**Mean nearest-neighbour distance, interlayer binding energy and minimum direct gap for sheets that contain selenium**

The data set covers 8 sheets that contain selenium. For each crystal it gives mean nearest-neighbour distance, interlayer binding energy and minimum direct gap, calculated with LDA using GPAW 26.7.0.

\begin{tabular}{lrrrr}
\hline
crystal & form & mean nearest-neighbour distance (Å) & binding energy of the two layers (J/m²) & minimum direct gap (eV) \\
\hline
GeSe & parallel, Ge over Ge & 2.51 & 0.21 & 1.852 \\
WSe2 & turned 180°, Se over a hollow & 2.51 & 0.15 & 1.728 \\
GaSe & parallel, Se over Ga & 2.43 & 0.15 & 1.615 \\
HfSeS & turned 180°, Se over S & 2.55 & 0.10 & 1.326 \\
GaInSe2 & parallel, Se over a hollow & 2.53 & 0.15 & 1.137 \\
WTeSe & parallel, Se over Te & 2.57 & 0.09 & 0.998 \\
BiAsTeSe2 & parallel, Te over Se & 2.80 & 0.13 & 0.695 \\
Bi2Te2Se & parallel, Te over Se & 3.02 & 0.29 & 0.479 \\
\hline
\end{tabular}

- The mean nearest-neighbour distance ranges from 2.43 Å for GaSe to 3.02 Å for Bi2Te2Se.
- Crystals with a larger minimum direct gap mostly have a smaller mean nearest-neighbour distance.
- GeSe and GaSe are one exception to this. The minimum direct gap of GeSe is larger (1.852 eV against 1.615 eV). Its mean nearest-neighbour distance is larger (2.51 Å against 2.43 Å).